This memo covers 13 crystals of the CsCl type. Their lattice parameters a were calculated with the unnamed plane-wave code using PBE, and the results are tabulated below. Mean atomic masses are taken from the formulae rather than from the calculations.

| crystal | mean atomic mass (u) | a (Å) |
|---|---|---|
| LiO | 11 | 2.492 |
| LiCl | 21 | 3.281 |
| TiP | 39 | 3.074 |
| TiCo | 53 | 2.972 |
| VAs | 63 | 3.068 |
| CoGa | 64 | 2.882 |
| CuZn | 64 | 2.964 |
| AlRh | 65 | 3.002 |
| CaIn | 77 | 3.890 |
| ScAu | 121 | 3.406 |
| TlAs | 140 | 3.683 |
| TlBr | 142 | 4.049 |
| HfOs | 184 | 3.298 |

For lattice parameter a, the extremes are TlBr at 4.049 Å and LiO at 2.492 Å, the former being the largest and the latter the smallest in the table. The data suggest that the mean atomic mass is generally higher for crystals with a larger lattice parameter a. This does not hold for every pair. LiCl has the larger lattice parameter a (3.281 Å against 2.882 Å for CoGa), yet its mean atomic mass is lower: 21 u against 64 u. TiP and CuZn should be flagged as well. In spite of the larger lattice parameter a of TiP (3.074 Å, compared with 2.964 Å for CuZn), the mean atomic mass of TiP is lower, at 39 u against 64 u. LiCl and HfOs are almost level on lattice parameter a, at 3.281 Å and 3.298 Å, yet the mean atomic mass is 21 u for the one and 184 u for the other.